### A comparison of volume per atom, longitudinal speed of sound, transverse speed of sound and Young's modulus among crystals that contain magnesium

The following table summarises calculated volume per atom, longitudinal speed of sound, transverse speed of sound and Young's modulus for 10 crystals that contain magnesium, obtained with PET-OMat-S in UPET.

```
crystal                volume per atom (Å³)  longitudinal speed of sound (km/s)  transverse speed of sound (km/s)  Young's modulus (GPa)
Mg3CdTe2Se2 (Pmmm)                   24.580                                 4.3                             2.497                  78.20
MgPb3Se4 (Pm-3m)                     28.243                                 3.4                             1.913                  65.95
MgSiSbAs (I2_12_12_1)                27.300                                 4.6                             2.430                  58.20
Mg3Be3Cd2S8 (Cmm2)                   20.171                                 5.9                             3.045                  72.90
MgAg2 (cubic Laves)                  19.880                                 3.6                             1.617                  48.11
CaMg2AsP (P3m1)                      22.762                                 6.0                             3.643                  91.07
Mg2Hg2Te3S (Pmm2)                    32.693                                 3.2                             1.585                  36.71
Mg2SiSnN4 (Pc)                       12.524                                 7.6                             4.305                 195.44
MgZn2CdSe4 (P-42m)                   25.930                                 4.1                             2.139                  56.05
Mg6SiSn2 (Immm)                      24.613                                 5.2                             3.125                  73.73
```

In these crystals, a higher longitudinal speed of sound generally goes along with a smaller volume per atom. The trend does not hold for every pair. For Mg6SiSn2 the longitudinal speed of sound is 5.2 km/s, higher than the 3.6 km/s of MgAg2, but the volume per atom of Mg6SiSn2 is 24.613 Å³, which is larger than the 19.880 Å³ found for MgAg2.

Calculations of this kind do not show whether all of these crystals can actually be made, and some of them exist only on paper.